The minimum direct gaps of 14 crystals of three elements are listed below. They were computed with SIESTA, using AM05. All structures had first been relaxed with HSE06. The mean atomic mass in the table was not calculated. It is taken from the formula.

```
crystal            mean atomic mass (u)  minimum direct gap (eV)
MgSiO3 (R-3)                      20.08                      6.3
K2MoO4 (spinel)                   34.02                      4.7
Li2MoO4 (spinel)                  24.83                      4.0
CaMoO4 (I4_1/a)                   33.34                      3.5
AlCuO2 (R-3m)                     30.63                      2.6
ScVO4 (I4_1/amd)                  26.65                      2.6
AlAgO2 (P6_3/mmc)                 41.71                      2.5
CuScO2 (R-3m)                     35.12                      2.3
Al2TeSe2 (P1)                     67.90                      2.2
Ag2MoO4 (spinel)                  53.67                      2.0
InAlN2 (Pna2_1)                   42.45                      1.7
ScInS2 (P6_3/mmc)                 55.97                      1.4
Au2MoO4 (spinel)                  79.13                      0.6
GaAgTe2 (I-42d)                  108.20                      0.4
```

The minimum direct gap of MgSiO3 is 6.3 eV, the largest in the table. The minimum direct gap of GaAgTe2 is 0.4 eV, the smallest. Most crystals with a higher mean atomic mass have a smaller minimum direct gap. The rule is not strict. K2MoO4 and ScVO4 go against this tendency. The mean atomic mass of K2MoO4 is higher, 34.02 u against 26.65 u. Yet its minimum direct gap is larger, 4.7 eV against 2.6 eV. The 10 crystals that contain oxygen have a mean minimum direct gap of 3.1 eV. For the others, the mean is 1.4 eV.